We calculated the volume per atom and density of states near the Fermi level of 11 crystals that contain tellurium at the PBE+D3(BJ) level with the unnamed plane-wave code. The values are listed in the table below.

| crystal | structure | volume per atom (Å³) | DOS within 0.2 eV of the Fermi level (states/eV per atom) |
|---|---|---|---|
| ReTeS | P6_3mc | 19.8 | 0.8 |
| ZrTiTe2Se2 | Pm | 24.7 | 0.3 |
| ReMoTe2S2 | P3m1 | 20.0 | 0.4 |
| YPTe2Se2 | P-6m2 | 26.2 | 0.4 |
| GaSbTe2Se | R3m | 27.1 | 0.2 |
| Pt2TeSe3 | P3m1 | 20.8 | 0.3 |
| PtTe2 | CdI2 type | 24.1 | 0.4 |
| TaGaTe4 | P2/m | 27.2 | 0.5 |
| ScBi3Te2Se | R3m | 29.0 | 0.5 |
| TaReTe2S2 | P-6m2 | 21.1 | 1.0 |
| ZrTiTeSe3 | Pm | 23.6 | 0.3 |

Within this set, the volume per atom shows no systematic dependence on the density of states near the Fermi level. ScBi3Te2Se shows the largest volume per atom of all entries, 29.0 Å³. At the other end of the range lies ReTeS, with 19.8 Å³. Averaged over the 3 crystals that contain rhenium, the volume per atom is 20.3 Å³. For the other crystals the average is 25.3 Å³.